This table gives the effective hole mass and band gap of 6 crystals that contain aluminium. The figures were calculated, using PBE within GPAW. We take the structures as relaxed with PBEsol, a separate method from the one behind the tabulated values. The mean atomic mass is simply read off from the formula of each crystal, not obtained from the calculations.

| crystal | hole mass (mₑ) | mean atomic mass (u) | band gap (eV) |
|---|---|---|---|
| Al5As4P (Cm) | 0.264 | 47 | 1.4 |
| Al5Sb2As2P (Cm) | 0.349 | 56 | 1.0 |
| AlIn2AsP2 (I-4m2) | 0.170 | 66 | 0.9 |
| Al7InN8 (P3m1) | 0.818 | 26 | 1.5 |
| Al2Ga4SbAs4P (C2) | 0.137 | 65 | 0.7 |
| Al3Cu2AgO6 (C2/m) | 1.432 | 34 | 1.8 |

There is a tendency, rather than a strict rule, for a larger band gap to accompany a larger effective hole mass. One case running against this is Al5As4P, whose band gap (1.4 eV) exceeds that of Al5Sb2As2P (1.0 eV) while its effective hole mass (0.264 mₑ) is smaller than that of Al5Sb2As2P (0.349 mₑ). The largest band gap in the table belongs to Al3Cu2AgO6, at 1.8 eV, and the smallest to Al2Ga4SbAs4P, at 0.7 eV.